We ran PET-OMat-S calculations in UPET on 8 crystals of space group Fmmm that contain iron, and the table shows the resulting bulk modulus, mean nearest-neighbour distance and minimum optical phonon frequency. The mean atomic mass is not a result of the calculations but follows directly from the chemical formula.

```
crystal    bulk modulus (GPa)  mean nearest-neighbour distance (Å)  mean atomic mass (u)  min. optical phonon at Γ (cm⁻¹)
Fe2Ru                  169.07                                 2.48                  70.9                               75
Mn7FeNi8               158.54                                 2.50                  56.9                              102
Fe2Pd                  150.27                                 2.61                  72.7                              121
Fe2Co3Ni3              183.13                                 2.48                  58.1                              111
Mn2Fe3Co7               64.64                                 2.44                  57.5                              119
Fe4Ni                  150.52                                 2.45                  56.4                               50
CrFe2                  153.39                                 2.44                  54.6                              143
Mn2Fe3Pd7              134.74                                 2.68                  85.2                               64
```

Fe2Co3Ni3 shows the highest bulk modulus in this set, 183.13 GPa, and Mn2Fe3Co7 the lowest, 64.64 GPa. No clear trend links the mean atomic mass to the bulk modulus in the data shown here. Mn2Fe3Co7 and Fe4Ni match closely in mean atomic mass (57.5 u versus 56.4 u) but are well apart in bulk modulus, where Mn2Fe3Co7 has 64.64 GPa and Fe4Ni has 150.52 GPa.